## Calculated change in volume per atom, distance to the site's neighbours and density of states near the Fermi level of point defects in crystals that contain gallium

This data set lists the change in volume per atom, distance to the site's neighbours and density of states near the Fermi level of 12 point defects in crystals that contain gallium, all calculated with PBEsol in VASP 6.6.1.

| crystal | crystal structure | defect | change in volume (%) | mean distance to neighbours (Å) | DOS within 0.4 eV of the Fermi level (states/eV per atom) |
|---|---|---|---|---|---|
| Ga6PN5 | P3m1 | 6.67% O | 1.19 | 2.0619 | 0.105 |
| GaW3N | Pm-3m | 14.3% S | 3.31 | 2.2312 | 0.450 |
| Al2GaBSb4 | P3m1 | Ge-doped, cell of 32 atoms | 0.25 | 2.6647 | 0.137 |
| GaInSbN | P3m1 | 11.1% Sn | 1.86 | 2.1218 | 0.241 |
| Al3GaNi4 | P4/mmm | 8.33% In | 1.81 | 2.5768 | 0.436 |
| AlGa3As2N2 | P3m1 | 12.5% Te | 2.62 | 2.5720 | 0.152 |
| AlGa2AsN2 | P3m1 | Sn-doped, cell of 24 atoms | 4.81 | 2.2406 | 0.177 |
| GaCo3 | P6_3/mmc | Ge-doped, cell of 24 atoms | -0.17 | 2.4916 | 1.371 |
| GaInSbP | P3m1 | Ge-doped, cell of 36 atoms | -0.59 | 2.5480 | 0.205 |
| GaIn3Sb4 | P3m1 | 25% Te | 2.54 | 2.7772 | 0.222 |
| AlGaAsN | P3m1 | Sb-doped, cell of 36 atoms | 1.61 | 2.5406 | 0.177 |
| SrGaAg2 | R-3m | 12.5% Ca | -1.11 | 3.4618 | 0.470 |

The changes in volume per atom do not follow the densities of states near the Fermi level in any clear way across this set. The density of states near the Fermi level ranges from 0.105 states/eV per atom for Ga6PN5 with 6.67% O up to 1.371 states/eV per atom for Ge-doped GaCo3.